## Mean nearest-neighbour distance and surface energy for a set of films that contain aluminium

The data set covers 9 films that contain aluminium. For each of them it gives the mean nearest-neighbour distance and surface energy, calculated with MEAM using LAMMPS.

```
crystal	crystal structure	film	mean nearest-neighbour distance (Å)	surface energy (J/m²)
TiAlN2(11-20)	R-3m	4.3 Å	2.04	2.68
AlFe(110)	CsCl type	8.1 Å	2.48	1.67
AlN(10-10)	wurtzite	10.7 Å	1.88	1.61
Al2Ni(100)	Immm	7.8 Å	2.56	1.58
Al4Ni(110)	I4/m	17.3 Å	2.57	1.26
Al3Co(111)	Cu3Au type	13.0 Å	2.62	1.15
Al6Co(001)	Immm	9.8 Å	2.65	0.95
MgAl5(010)	C2/m	5.8 Å	2.82	0.83
Al2Pt(100)	I4/mcm	12.2 Å	2.51	0.55
```

The largest mean nearest-neighbour distance in the table belongs to MgAl5(010), at 2.82 Å, and the smallest to AlN(10-10), at 1.88 Å. Across the table, a smaller mean nearest-neighbour distance is mostly found in crystals whose surface energy is higher. For Al3Co(111) and Al2Pt(100) the tendency is reversed: surface energy 1.15 J/m² against 0.55 J/m², mean nearest-neighbour distance 2.62 Å against 2.51 Å, so Al3Co(111) has the higher surface energy but the larger mean nearest-neighbour distance. AlN(10-10) and Al2Ni(100) have nearly the same surface energy (1.61 J/m² and 1.58 J/m²) but clearly different mean nearest-neighbour distance: 1.88 Å against 2.56 Å.